The workflow computed band gaps for 6 crystals of space group Cm that contain iodine. It used r2SCAN as the method and VASP 6.6.1 as the program. The results are collected in the following table. PBE+D3(BJ) was used for an earlier relaxation of the crystal structures. The mean atomic mass is fixed by the composition. The calculations play no part in it.

```
crystal,band gap (eV),mean atomic mass (u)
Sb4As3I3,0.000,109
InCuI3Br,0.363,106
GaCuI3Br,0.000,99
ScCuI3Br,0.637,95
AlCuI3Br,0.866,92
AsPI4N2,1.469,80
```

Going down the group in the series AlCuI3Br 0.866 eV, GaCuI3Br 0.000 eV, InCuI3Br 0.363 eV, the band gap goes up at some steps and down at others. In this table, a larger band gap tends to go with a lower mean atomic mass. The tendency has exceptions. The tendency does not hold for every pair. For InCuI3Br, the band gap is larger than for GaCuI3Br (0.363 eV and 0.000 eV), but the mean atomic mass is higher (106 u and 99 u).